**The mean nearest-neighbour distance and surface energy of films that contain oxygen compared**

Consider the 10 films that contain oxygen in the table below, whose mean nearest-neighbour distance and surface energy have been obtained from MACE-MPA-0 calculations run in MACE 0.3.16.

| crystal | crystal structure | film | mean nearest-neighbour distance (Å) | surface energy (J/m²) |
|---|---|---|---|---|
| Y2O3(11-20) | P-3m1 | 5.5 Å | 2.214 | 1.47 |
| Li3Al2GaO6(10-10) | P31m | 4.6 Å | 1.776 | 1.13 |
| InCuO2(10-10) | R-3m | 3.9 Å | 1.895 | 1.08 |
| HfTiO4(100) | P2_1 | 4.9 Å | 1.952 | 1.00 |
| MgZnCdO3(010) | Cm | 10.0 Å | 1.991 | 0.92 |
| CaAlInO4(11-20) | R3m | 5.1 Å | 1.957 | 0.75 |
| Zr2TeSO2(100) | P2_1 | 11.6 Å | 2.260 | 0.64 |
| ZrGeO4(100) | Cmmm | 6.6 Å | 1.908 | 0.52 |
| BaAu2PbO4(010) | C2/m | 5.7 Å | 2.095 | 0.38 |
| Li2NbSbO6(010) | Amm2 | 6.6 Å | 1.923 | 0.14 |

No clear connection between the mean nearest-neighbour distance and the surface energy can be read from these values. A similar mean nearest-neighbour distance does not guarantee a similar surface energy. For InCuO2(10-10) and ZrGeO4(100) the mean nearest-neighbour distance is 1.895 Å and 1.908 Å, but the surface energy is 1.08 J/m² and 0.52 J/m².